A table of maximum shift of a host atom, defect formation energy and gap between filled and empty levels for point defects in crystals that contain sulfur

Here are the maximum shift of a host atom, defect formation energy and gap between filled and empty levels I calculated for 9 point defects in crystals that contain sulfur, using LDA as implemented in CP2K.

<table>
<tr><th>crystal</th><th>crystal structure</th><th>defect</th><th>max. shift of a host atom (Å)</th><th>defect formation energy (eV)</th><th>gap between filled and empty levels (eV)</th></tr>
<tr><td>MoSeS</td><td>P-6m2</td><td>S vacancy, cell of 23 atoms</td><td>0.042</td><td>3.67</td><td>0.000</td></tr>
<tr><td>In4TeSe2S</td><td>P3m1</td><td>Se vacancy (site 1 of 2), cell of 31 atoms</td><td>0.241</td><td>2.50</td><td>0.240</td></tr>
<tr><td>GaIn3Se3S</td><td>P3m1</td><td>Se vacancy (site 1 of 3), cell of 31 atoms</td><td>0.279</td><td>2.08</td><td>0.438</td></tr>
<tr><td>ZrSnS4</td><td>P-3m1</td><td>Zr interstitial, cell of 25 atoms</td><td>0.380</td><td>-2.66</td><td>0.000</td></tr>
<tr><td>ZnCd2SeS2</td><td>I-4m2</td><td>Cd vacancy, cell of 29 atoms</td><td>0.788</td><td>3.10</td><td>0.579</td></tr>
<tr><td>MoS2</td><td>P6_3/mmc</td><td>S interstitial, +0.75% biaxial strain in the (0001) plane, cell of 25 atoms</td><td>0.966</td><td>4.19</td><td>0.167</td></tr>
<tr><td>SnS2</td><td>P6_3mc</td><td>S interstitial, cell of 25 atoms</td><td>1.206</td><td>2.32</td><td>0.000</td></tr>
<tr><td>Hg2SO4</td><td>P2/c</td><td>S vacancy, cell of 27 atoms</td><td>1.458</td><td>8.25</td><td>0.700</td></tr>
<tr><td>Ge2TeS</td><td>Pm</td><td>S vacancy, cell of 31 atoms</td><td>2.553</td><td>2.05</td><td>0.000</td></tr>
</table>

As far as this table goes, the maximum shift of a host atom shows no clear dependence on the gap between filled and empty levels. Of all the crystals in the table, the S vacancy in Ge2TeS has the largest maximum shift of a host atom, at 2.553 Å, while the S vacancy in MoSeS has the smallest, at 0.042 Å.

These are neutral defects, and their energies assume the atoms are exchanged with the pure elements.